# Maximum gap near the Fermi level, maximum atomic orbital moment and maximum atomic spin moment of point defects in crystals that contain magnesium

The table below lists the maximum gap near the Fermi level, maximum atomic orbital moment and maximum atomic spin moment of 6 point defects in crystals that contain magnesium, all calculated with PBEsol+SOC in VASP. The crystal structures were relaxed beforehand with r2SCAN, a different method from the one used for these values.

| crystal | crystal structure | defect | max. gap near the Fermi level (eV) | max. orbital moment of an atom (μB) | max. spin moment of an atom (μB) |
|---|---|---|---|---|---|
| MgO | rock salt | Au-doped, cell of 32 atoms | 1.5 | 0.31 | 0.491 |
| MgSe | zinc blende | Ni-doped, cell of 54 atoms | 1.3 | 0.18 | 1.236 |
| Mg4NiO5 | C2/m | Ga-doped, cell of 50 atoms | 1.0 | 0.14 | 1.422 |
| Mg6NiO8 | Fm-3m | Mg interstitial, cell of 31 atoms | 2.0 | 0.11 | 0.775 |
| MgTa2O6 | P4_2/mnm | Cu-doped, cell of 36 atoms | 1.6 | 0.08 | 0.608 |
| MgTe | wurtzite | Mo-doped, cell of 48 atoms | 0.8 | 0.02 | 2.901 |

- The maximum gap near the Fermi level and the maximum atomic spin moment broadly run against each other here. Where the maximum gap near the Fermi level is larger, the maximum atomic spin moment is mostly smaller.
- Compare the Mg interstitial in Mg6NiO8 with Au-doped MgO. Although the Mg interstitial in Mg6NiO8 has a larger maximum gap near the Fermi level (2.0 eV versus 1.5 eV), its maximum atomic spin moment is larger (0.775 μB versus 0.491 μB).
- The Mg interstitial in Mg6NiO8 has the largest maximum gap near the Fermi level in the table, at 2.0 eV, and Mo-doped MgTe has the smallest maximum gap near the Fermi level, at 0.8 eV.